This table covers 20 crystals that contain yttrium. Their elastic constant C44, transverse speed of sound, mean nearest-neighbour distance and elastic constant C12 were calculated with PET-OMat-S using UPET.

```
crystal    structure  C44 (GPa)  transverse speed of sound (km/s)  mean nearest-neighbour distance (Å)  C12 (GPa)
YFeBi2O6          R3         35                              2.13                                2.137        104
GdYBi2          R-3m         38                              1.73                                3.182         30
LiYTe2           R3m          2                              1.03                                2.869         20
YRh3B          Pm-3m         80                              3.19                                2.273        102
YSe        rock salt          1                              1.71                                2.884         22
YScGaAu        F-43m         12                              1.36                                3.041         67
YClO          P4/nmm         22                              2.57                                2.533         56
Y2ScGaN4       P-42m         48                              3.04                                2.113        105
GdYPt2Bi2        R3m         40                              1.91                                2.918         56
YSc3In4N8       P3m1         43                              2.83                                2.152        101
Y4MgScIr2       R-3m         23                              1.76                                3.059         64
LiY2ZnIn2      P-6m2         32                              2.27                                2.921         29
YHg        CsCl type         33                              1.68                                3.226         50
Y2In3N5       I4/mmm        110                              3.68                                2.317         51
YMgCdAu        F-43m         31                              1.57                                3.049         60
LaY             R-3m         21                              1.95                                3.624         18
CsYSn2O6      P4/mmm         74                              3.52                                2.217         93
YIn3C3      P6_3/mmc         63                              3.20                                2.335         78
YAl8Ru4       I4/mmm         61                              3.47                                2.640         76
YInAg           I4mm         29                              1.75                                3.046         49
```

In most cases, a crystal whose mean nearest-neighbour distance is larger has a lower elastic constant C12. Compared with LiYTe2, Y4MgScIr2 has a larger mean nearest-neighbour distance, 3.059 Å against 2.869 Å. Even so, its elastic constant C12 of 64 GPa is higher than that of LiYTe2, 20 GPa. Likewise, YScGaAu has a larger mean nearest-neighbour distance than Y2In3N5 (3.041 Å compared with 2.317 Å), while its elastic constant C12 is higher, at 67 GPa against 51 GPa. Close in mean nearest-neighbour distance at 2.869 Å and 2.918 Å, LiYTe2 and GdYPt2Bi2 stand well apart in elastic constant C12, at 20 GPa and 56 GPa. LaY shows the largest mean nearest-neighbour distance in the table (3.624 Å), while Y2ScGaN4 shows the smallest (2.113 Å).